**Crystals of four elements: calculated effective hole mass and band gap**

The table below contains 9 crystals of four elements, together with their effective hole mass and band gap as calculated in SIESTA with LDA. The geometries used here come from a relaxation carried out beforehand with PBE+D3(BJ). The mean atomic mass follows from the chemical formula alone and is not a result of the calculations.

| crystal | structure | hole mass (mₑ) | mean atomic mass (u) | band gap (eV) |
|---|---|---|---|---|
| SiGe2Pb3Cl18 | R32 | 2.985 | 60 | 1.979 |
| Nb2PbBi2O9 | I4/mmm | 0.864 | 68 | 1.207 |
| NbSeSBr2 | P-1 | 2.150 | 73 | 1.178 |
| Nb2PbSb2O9 | I4/mmm | 0.776 | 56 | 1.085 |
| WMoTe2Se2 | Pm | 1.105 | 115 | 0.769 |
| Mo4Te2Se3S3 | Pm | 1.018 | 81 | 0.511 |
| Ga5InTe5Se | Cm | 0.290 | 98 | 0.469 |
| WMoTeS3 | P3m1 | 0.828 | 84 | 0.439 |
| ScSb3Te3Se3 | Cm | 0.186 | 103 | 0.340 |

The band gap ranges from 0.340 eV for ScSb3Te3Se3 to 1.979 eV for SiGe2Pb3Cl18. Crystals with a larger band gap tend to have a larger effective hole mass as well. One exception concerns Nb2PbBi2O9 and WMoTe2Se2. The band gap is larger for Nb2PbBi2O9 (1.207 eV) than for WMoTe2Se2 (0.769 eV), while the effective hole mass of Nb2PbBi2O9, at 0.864 mₑ, is smaller than that of WMoTe2Se2, at 1.105 mₑ. A further exception is Nb2PbSb2O9. Its band gap of 1.085 eV is larger than the 0.511 eV of Mo4Te2Se3S3, yet its effective hole mass, 0.776 mₑ, is smaller than that of Mo4Te2Se3S3 (1.018 mₑ). Separating the 5 crystals that contain tellurium from the rest gives a mean band gap of 0.506 eV for the former and 1.362 eV for the latter.